## Fermi velocity, basal-plane product of resistivity and mean free path and mean nearest-neighbour distance across crystals of space group P-6m2

For 13 crystals of space group P-6m2 we now have Fermi velocity, basal-plane product of resistivity and mean free path and mean nearest-neighbour distance, calculated at the r2SCAN level in the unnamed code. They are all in the table.

\begin{tabular}{lrrr}
\hline
crystal & mean Fermi velocity (×10⁵ m/s) & basal-plane product of resistivity and mean free path (×10⁻¹⁶ Ω m²) & mean nearest-neighbour distance (Å) \\
\hline
Zn3Pt & 8.03 & 10.1 & 2.6488 \\
AgPd2Sn & 7.14 & 11.9 & 2.6987 \\
AuPd2Sn & 7.12 & 17.5 & 2.7010 \\
TaRuGe & 6.20 & 14.0 & 2.5942 \\
SrAlSi & 6.01 & 17.1 & 2.7790 \\
NbRuGe & 6.00 & 15.2 & 2.5981 \\
TaMoN2 & 4.68 & 9.1 & 2.2028 \\
VWN2 & 4.38 & 8.3 & 2.1168 \\
VRuGe & 4.25 & 12.1 & 2.5293 \\
ZrWGe2 & 3.91 & 9.8 & 2.5710 \\
TiTaRu2 & 3.69 & 7.4 & 2.6266 \\
HfTaCu2 & 3.05 & 9.3 & 2.7875 \\
TaVN2 & 3.03 & 26.1 & 2.1244 \\
\hline
\end{tabular}

Fermi velocity and basal-plane product of resistivity and mean free path look unrelated in this set, at least as far as we can tell from the table.